The table lists the mean nearest-neighbour distance and work function of 14 films with (11-20) faces, all calculated with PBEsol in Quantum ESPRESSO.

| crystal | crystal structure | film | mean nearest-neighbour distance (Å) | work function (eV) |
|---|---|---|---|---|
| PtRh(11-20) | R-3m | 5.4 Å | 2.60 | 5.20 |
| NiSe(11-20) | R3m | 19.7 Å | 2.33 | 4.95 |
| PtTeSe(11-20) | P3m1 | 9.8 Å | 2.50 | 4.76 |
| TiB2(11-20) | P6/mmm | 10.6 Å | 1.93 | 4.76 |
| Co2NiCu3(11-20) | – | 7 Å, Ni at the surface | 2.37 | 4.53 |
| FePd(11-20) | R-3m | 5.3 Å | 2.49 | 4.52 |
| Ti2Co2NiSi4(11-20) | P3m1 | 3.7 Å | 2.21 | 3.84 |
| LaNi2Si(11-20) | R-3m | 4.0 Å | 2.41 | 3.78 |
| La2CuAgSi2(11-20) | P-6m2 | 8.5 Å | 2.60 | 3.45 |
| HfTiCN(11-20) | R3m | 7.8 Å | 2.09 | 3.38 |
| LaCu2(11-20) | P6/mmm | 6.4 Å | 2.61 | 3.38 |
| TiNbC(11-20) | P3m1 | 6.1 Å | 2.06 | 3.35 |
| KCrS2(11-20) | R-3m | 3.6 Å | 2.49 | 3.27 |
| Ti2CO(11-20) | R-3m | 7.5 Å | 2.04 | 3.26 |

The largest work function belongs to PtRh(11-20) (5.20 eV) and the smallest to Ti2CO(11-20) (3.26 eV). Ordering the crystals by work function does not bring the mean nearest-neighbour distance into any recognisable order. A mean work function of 3.33 eV is found for the 3 crystals that contain carbon, and of 4.22 eV for the rest.